Crystals of space group P4/mmm, calculated elastic constant C11 and mean nearest-neighbour distance

We calculated the elastic constant C11 and mean nearest-neighbour distance of 11 crystals of space group P4/mmm with r2SCAN, using the unnamed code. The results are collected in the table. The mean atomic mass was not a result of the calculations. It follows from the formula.

```
crystal    C11 (GPa)  mean nearest-neighbour distance (Å)  mean atomic mass (u)
NbIr           453.3                               2.7999                   143
NbAl2Ir        297.6                               2.7656                    85
ZrTaC2         543.8                               2.2838                    74
Mn4Co3Pt       302.9                               2.5028                    74
Al5RhWMo       235.4                               2.6989                    65
Ba2ZrHfO6      329.7                               2.2649                    64
Ba2ZrSnO6      303.1                               2.2431                    58
CuSnPF         107.0                               2.2420                    58
K3Ta2NbO9      449.5                               2.1605                    48
MgTiCo6C2      437.5                               2.0066                    45
ZrVC2          486.9                               2.2052                    42
```

Across the table, the mean nearest-neighbour distance gave no clear indication of the elastic constant C11. The 3 crystals that contain carbon had a mean elastic constant C11 of 489.4 GPa, the others one of 309.8 GPa. Ba2ZrHfO6 and CuSnPF had nearly the same mean nearest-neighbour distance (2.2649 Å and 2.2420 Å) but clearly different elastic constants C11 (329.7 GPa and 107.0 GPa).